Given below are mean nearest-neighbour distance and surface energy of 11 films that contain scandium, as calculated with PET-OMAD-S using UPET 0.3.1.

```
crystal           crystal structure    film  mean nearest-neighbour distance (Å)  surface energy (J/m²)
Sc2CuGeN4(11-20)              P-6m2   6.8 Å                                1.903                  0.773
La3Sc(100)                     Imm2   7.2 Å                                3.217                  0.805
Sc2GaN3(010)                   Immm   9.0 Å                                2.151                  1.032
YScN2(110)                   P4/mmm   7.0 Å                                2.251                  1.102
CuScO2(11-20)              P6_3/mmc   4.9 Å                                1.865                  1.199
MgSc2GeO6(010)               P2_1/c  10.6 Å                                1.920                  1.488
ScGa2InN4(11-20)               P3m1   5.0 Å                                1.947                  1.507
ScRuGe(10-10)                 P-62m   5.9 Å                                2.545                  2.117
YScInN3(11-20)                 P3m1   8.4 Å                                2.182                  2.148
Sc2AlInN4(010)                 C2/m   4.8 Å                                2.033                  2.428
ScB2(11-20)                  P6/mmm   6.3 Å                                1.934                  3.110
```

ScB2(11-20) has the highest surface energy in the table, at 3.110 J/m². Sc2CuGeN4(11-20) has the lowest, at 0.773 J/m². In this table, the surface energy does not follow the mean nearest-neighbour distance in any clear way. Sc2GaN3(010) and YScInN3(11-20) have nearly the same mean nearest-neighbour distance (2.151 Å and 2.182 Å), but their surface energy differs clearly: 1.032 J/m² against 2.148 J/m².